**Data for point defects in crystals that contain selenium: distance to the site's neighbours and maximum gap near the Fermi level**

Calculations with r2SCAN in VASP 6.6.1 were performed for 16 point defects in crystals that contain selenium, and the resulting distance to the site's neighbours and maximum gap near the Fermi level are collected in the table below.

```
crystal      crystal structure                      defect  mean distance to neighbours (Å)  max. gap near the Fermi level (eV)
Cs2SnSe3                  C2/m                    8.33% Sr                            3.424                               1.439
Pb4Te3Se                P4/mmm                    16.7% Sb                            3.234                               0.297
Mg2Cd2Te3Se                 Cm                    12.5% In                            2.915                               1.135
Zn2TeSe                    R3m   I-doped, cell of 28 atoms                            2.881                               1.109
Cd3Se2S                     Cm  As-doped, cell of 36 atoms                            2.629                               0.578
Li2Cu2TeSe                P4mm  As-doped, cell of 24 atoms                            2.613                               1.151
Zn5Se2S3                   R3m                      20% Ga                            2.562                               1.087
GaCuSe2                  I-42d                      25% Hf                            2.543                               0.730
In2CdSe4                 P-42m   P-doped, cell of 28 atoms                            2.536                               0.992
Cd2TeSe                    R3m                     14.3% P                            2.503                               0.674
As2Se3                       –             12.5% Si, sheet                            2.500                               0.595
MoSe2                        –              8.33% V, sheet                            2.484                               1.444
CdSe               zinc blende  Ga-doped, cell of 32 atoms                            2.479                               0.917
CuBiSeO                 P4/nmm  As-doped, cell of 32 atoms                            2.430                               0.436
Cd2SeS                    P3m1                    6.25% Ga                            2.390                               0.877
ZnCd2SeS2                 Imm2  Al-doped, cell of 30 atoms                            2.348                               1.594
```

The values of the maximum gap near the Fermi level and of the distance to the site's neighbours show no evident relation to each other in this table. A similar maximum gap near the Fermi level does not imply a similar distance to the site's neighbours: Cs2SnSe3 with 8.33% Sr and MoSe2 with 8.33% V, at 1.439 eV and 1.444 eV, have a distance to the site's neighbours of 3.424 Å and 2.484 Å respectively.